## Mean nearest-neighbour distance, shear modulus and maximum zone-centre phonon frequency without LO shift of crystals of four elements

The table lists the mean nearest-neighbour distance, shear modulus and maximum zone-centre phonon frequency without LO shift of 11 crystals of four elements, calculated with SevenNet-l3i5 in SevenNet.

| crystal | mean nearest-neighbour distance (Å) | shear modulus (GPa) | max. phonon at Γ, no LO shift (cm⁻¹) |
|---|---|---|---|
| KNaTa2O6 (P4/mmm) | 2.162 | 105.7 | 835.5 |
| TiTa2CN2 (Cm) | 2.092 | 104.0 | 724.3 |
| NaLaSi2O6 (P4/mmm) | 1.954 | 92.1 | 893.5 |
| LiLaTi2O6 (P4/mmm) | 2.093 | 81.2 | 772.2 |
| TiTaWSi6 (P2) | 2.548 | 63.6 | 393.5 |
| GaInCu2O4 (P-3m1) | 1.919 | 43.4 | 692.5 |
| VFeNiGe (F-43m) | 2.492 | 37.7 | 220.0 |
| MgTaInC (P-6m2) | 2.428 | 33.4 | 566.1 |
| Ni2CuAuSn4 (P2/m) | 2.607 | 22.7 | 223.8 |
| Ni2CuAgSn4 (P2/m) | 2.600 | 21.6 | 240.7 |
| CaZnCd2O4 (P3m1) | 2.145 | 20.5 | 501.3 |

A higher maximum zone-centre phonon frequency without LO shift mostly goes with a higher shear modulus in this table. Against this tendency, CaZnCd2O4 has a higher maximum zone-centre phonon frequency without LO shift than VFeNiGe (501.3 cm⁻¹ against 220.0 cm⁻¹) and still a lower shear modulus (20.5 GPa against 37.7 GPa).

A second exception involves MgTaInC and TiTaWSi6. MgTaInC has the higher maximum zone-centre phonon frequency without LO shift (566.1 cm⁻¹ against 393.5 cm⁻¹), yet its shear modulus of 33.4 GPa is lower than the 63.6 GPa found for TiTaWSi6. For the shear modulus, the extremes are KNaTa2O6 at 105.7 GPa and CaZnCd2O4 at 20.5 GPa.